### Computed values of ionisation energy, mean nearest-neighbour distance and band gap for films with (010) faces

Listed here are the ionisation energy, mean nearest-neighbour distance and band gap of 7 films with (010) faces, each value calculated with PBEsol in the unnamed code.

```
crystal,crystal structure,film,ionisation energy (eV),mean nearest-neighbour distance (Å),band gap (eV)
CaO2(010),C2/c,3.5 Å,5.22,1.7257,2.918
Cu2SiSe3(010),Cc,17.4 Å,5.08,2.3083,0.269
BaSrZn2S2O2(010),Amm2,7.7 Å,4.68,2.1839,2.001
In4Te3O3(010),Cm,8.3 Å,5.49,2.3092,0.800
Cs2CuAuO2(010),C2/m,8.7 Å,2.54,2.1950,0.854
Mg3Cd2O5(010),Immm,4.4 Å,5.14,2.1454,1.681
ZrTiPb2O6(010),Amm2,12.0 Å,5.48,2.0284,2.365
```

Of the crystals listed, CaO2(010) has the largest band gap (2.918 eV) and Cu2SiSe3(010) the smallest band gap (0.269 eV). Crystals with a larger band gap mostly have a smaller mean nearest-neighbour distance. One deviation concerns BaSrZn2S2O2(010) and Mg3Cd2O5(010): with 2.001 eV against 1.681 eV, BaSrZn2S2O2(010) has the larger band gap, yet its mean nearest-neighbour distance, 2.1839 Å, is larger than the 2.1454 Å of Mg3Cd2O5(010).